Volume per atom and density for a set of crystals of space group R-3

Listed below are 10 crystals of space group R-3 together with their volume per atom and density, as calculated in VASP at the PBE level. Bear in mind that the mean atomic mass is a property of the formula alone and not an output of the calculations.

| crystal | volume per atom (Å³) | mean atomic mass (u) | density (g/cm³) |
|---|---|---|---|
| Be6S | 10.4 | 12.3 | 1.97 |
| Sc | 26.9 | 45.0 | 2.78 |
| B3Br | 16.2 | 28.1 | 2.88 |
| Si6N | 12.9 | 26.1 | 3.36 |
| Si4Ge3 | 21.7 | 47.2 | 3.61 |
| SnF3 | 18.6 | 43.9 | 3.93 |
| SnH | 24.0 | 59.9 | 4.14 |
| Sb | 35.3 | 121.8 | 5.73 |
| PdPt2Se6 | 25.4 | 107.8 | 7.06 |
| W6Cl | 16.4 | 162.6 | 16.47 |

As a general trend, a crystal with a higher mean atomic mass tends to have a higher density too. Compare Sc with Si6N. The mean atomic mass is 45.0 u for Sc and 26.1 u for Si6N, so Sc has the higher mean atomic mass, but its density is lower: 2.78 g/cm³ against 3.36 g/cm³. Why is Sc less dense than Si6N when its atoms are heavier? Because each atom occupies more space, 26.9 Å³ against 12.9 Å³. As density is mean atomic mass over volume per atom, that settles it. For the density, the extremes are W6Cl (16.47 g/cm³) and Be6S (1.97 g/cm³), the former being the highest and the latter the lowest.

Keep in mind that PBE usually overestimates volumes slightly and therefore underestimates densities slightly.